Computed Young's modulus, volume per atom, bulk modulus and density of crystals that contain mercury

This table gives the Young's modulus, volume per atom, bulk modulus and density of 11 crystals that contain mercury. The values come from Stillinger-Weber calculations run in LAMMPS.

| crystal | structure | Young's modulus (GPa) | volume per atom (Å³) | bulk modulus (GPa) | density (g/cm³) |
|---|---|---|---|---|---|
| ZnHg5Te6 | P31m | 41.20 | 32.760 | 43.9 | 7.7 |
| Cd10Hg2Te10SeS | P1 | 53.50 | 32.543 | 44.7 | 6.2 |
| Hg4Te3S | P-43m | 42.90 | 31.349 | 47.3 | 8.1 |
| ZnHg3Te3S | Pmm2 | 45.62 | 29.996 | 49.5 | 7.5 |
| Zn4HgTe5 | R3m | 49.88 | 29.375 | 49.6 | 6.2 |
| Cd7HgTe2Se6 | Amm2 | 66.10 | 29.219 | 49.9 | 6.1 |
| CdHg2Se2S | Cmc2_1 | 64.40 | 26.970 | 56.0 | 7.2 |
| Zn3HgSe4 | P-43m | 71.43 | 23.982 | 67.5 | 6.2 |
| Zn2Cd2HgS5 | Cm | 84.93 | 22.766 | 73.2 | 5.2 |
| Zn7HgSeS7 | Pm | 76.23 | 20.930 | 82.2 | 4.8 |
| Zn2HgS3 | P3m1 | 73.33 | 21.483 | 85.1 | 5.5 |

Hg4Te3S has the highest density, with 8.1 g/cm³. Zn7HgSeS7 has the lowest, with 4.8 g/cm³. The density mostly falls as the Young's modulus rises. Crystals with a higher Young's modulus usually show a lower density. CdHg2Se2S and Zn4HgTe5 form an exception. The Young's modulus of CdHg2Se2S is 64.40 GPa, against 49.88 GPa for Zn4HgTe5. The density of CdHg2Se2S is 7.2 g/cm³, which is higher than the 6.2 g/cm³ of Zn4HgTe5. The 6 crystals that contain tellurium have a mean density of 7.0 g/cm³. The other crystals have a mean of 5.8 g/cm³.